For this exercise, the reflectance at 589 nm and extinction coefficient at 193 nm of 8 crystals of three elements were calculated with LAK, using VASP 6.6.1, and collected in the table below. We took the crystal structures as previously relaxed with r2SCAN. Unlike the other columns, the mean atomic mass was not calculated but taken from the chemical formula.

```
crystal	reflectance at 589 nm (%)	extinction coefficient at 193 nm	mean atomic mass (u)
Ti3NbAl12 (Im-3m)	43.7	3.199	35.0
Al3Ga5C6 (Pm)	25.7	2.003	35.8
Fe2CoSi (F-43m)	58.4	1.661	49.7
Ta3NbAl12 (Im-3m)	66.1	2.972	60.0
Fe2CoGe (F-43m)	57.9	1.697	60.8
Ti3Bi4O12 (I4/mmm)	21.1	1.886	61.7
ZrHf2N2 (R3m)	47.7	1.570	95.2
Ag3Au3Sn2 (Pmm2)	73.7	1.613	144.0
```

Reading down the column, we found the highest extinction coefficient at 193 nm for Ti3NbAl12 (3.199) and the lowest extinction coefficient at 193 nm for ZrHf2N2 (1.570). As a rule, though not without exceptions, the crystals with the higher mean atomic mass were those with the lower extinction coefficient at 193 nm. One exception was Ti3Bi4O12. Its mean atomic mass of 61.7 u was higher than the 49.7 u of Fe2CoSi, but its extinction coefficient at 193 nm of 1.886 was higher than the 1.661 of Fe2CoSi. Averaged over the 3 crystals that contain aluminium, the extinction coefficient at 193 nm was 2.725. The remaining crystals averaged 1.685.